**Calculated mean nearest-neighbour distance and density for crystals of space group Pbcn**

Here are 8 crystals of space group Pbcn. The mean nearest-neighbour distance and density in each row come from PBEsol calculations run in VASP.

\begin{tabular}{lrr}
\hline
crystal & mean nearest-neighbour distance (Å) & density (g/cm³) \\
\hline
CrO2 & 1.876 & 5.079 \\
MgNb2O6 & 1.891 & 5.011 \\
VO2 & 1.850 & 4.818 \\
In2O3 & 2.146 & 7.448 \\
Ir2Se3 & 2.447 & 11.407 \\
Y2O3 & 2.223 & 5.423 \\
SiO2 & 1.771 & 4.306 \\
NbVO4 & 1.958 & 5.443 \\
\hline
\end{tabular}

Crystals with a larger mean nearest-neighbour distance mostly have a higher density too. CrO2 and MgNb2O6 are one counterexample. The mean nearest-neighbour distance of MgNb2O6 (1.891 Å) is larger than that of CrO2 (1.876 Å), but the density of MgNb2O6 (5.011 g/cm³) is lower than that of CrO2 (5.079 g/cm³).